**Change in volume per atom, distance to the site's neighbours and maximum gap near the Fermi level across point defects in crystals that contain lead**

For each of 6 point defects in crystals that contain lead, we calculated the change in volume per atom, distance to the site's neighbours and maximum gap near the Fermi level with PW91, using SIESTA.

\begin{tabular}{lrrrrr}
\hline
crystal & crystal structure & defect & change in volume (\%) & mean distance to neighbours (Å) & max. gap near the Fermi level (eV) \\
\hline
CdPb3S4 & Pmmm & 16.7\% Sb & -1.3 & 2.8386 & 0.2 \\
BaZr2PbO6 & Pmm2 & 8.33\% F & 1.4 & 2.2647 & 3.3 \\
ScNbPb2O6 & Amm2 & 8.33\% N & 0.8 & 2.2443 & 1.8 \\
ZrTiPb2O6 & Amm2 & 8.33\% N & 0.1 & 2.1797 & 1.5 \\
Si4PbC5 & I-4 & 20\% N & -0.7 & 1.9735 & 2.2 \\
ZnPbO2 & P4/nmm & 12.5\% Al, +2\% biaxial strain in the (001) plane & -0.1 & 1.8818 & 0.5 \\
\hline
\end{tabular}

CdPb3S4 with 16.7% Sb and BaZr2PbO6 with 8.33% F mark the lower and upper limits of the change in volume per atom, with −1.3 % and 1.4 % respectively. There is a general trend for the change in volume per atom and the maximum gap near the Fermi level to rise together, although it does not hold for every crystal. The trend has exceptions. ZrTiPb2O6 with 8.33% N has a larger change in volume per atom than Si4PbC5 with 20% N (0.1 % against −0.7 %), yet its maximum gap near the Fermi level, 1.5 eV, is smaller than that of Si4PbC5 with 20% N, 2.2 eV.